The table below lists 17 films that contain nickel with their mean nearest-neighbour distance and density of states near the Fermi level. All values were calculated with r2SCAN in the unnamed plane-wave code.

```
crystal               crystal structure                     film  mean nearest-neighbour distance (Å)  DOS within 0.2 eV of the Fermi level (states/eV per atom)
Zr2Ni(101)                       I4/mcm                    4.0 Å                               2.4918                                                      1.122
Ni8PtSi2Ge(010)                       –  10 Å, Pt at the surface                               2.3087                                                      0.685
HfCoNiSi2(100)                    I-4m2                    7.5 Å                               2.2954                                                      0.655
FeNi(001)                          Pmma                   17.2 Å                               2.4524                                                      0.570
Ni5Pd5Pt2Si5Ge3(100)                  –   8 Å, Pt at the surface                               2.3180                                                      0.500
AlNiCu2(110)                      F-43m                    6.0 Å                               2.4350                                                      0.475
AlNi(110)                     CsCl type                   16.2 Å                               2.4521                                                      0.469
In2Ni3Bi2(001)                     C2/m                   10.5 Å                               2.5818                                                      0.458
NiPdGe2(100)                     Pmn2_1                    7.0 Å                               2.3637                                                      0.447
Fe2CoNi3B6(010)                       –   9 Å, Co at the surface                               1.9217                                                      0.444
ThNi2P2(100)                     P4/nmm                    8.1 Å                               2.3653                                                      0.444
NiPdSiGe(001)                      P2_1                   16.7 Å                               2.3586                                                      0.385
NiSi(001)                             –  11 Å, Ni at the surface                               2.2601                                                      0.350
NiPt3Si4(010)                    P2_1/m                    7.1 Å                               2.3048                                                      0.335
NiPdSi2(010)                     Pmn2_1                   21.5 Å                               2.3352                                                      0.331
Ni2Pd4Si3(010)                     Amm2                    5.3 Å                               2.3189                                                      0.296
Al6Ni5Ru5Si4(110)                     –  10 Å, Si at the surface                               2.4630                                                      0.286
```

Zr2Ni(101) comes out on top in density of states near the Fermi level, at 1.122 states/eV per atom, while Al6Ni5Ru5Si4(110) sits at the bottom with 0.286 states/eV per atom. In this table there is no clear relation between density of states near the Fermi level and mean nearest-neighbour distance.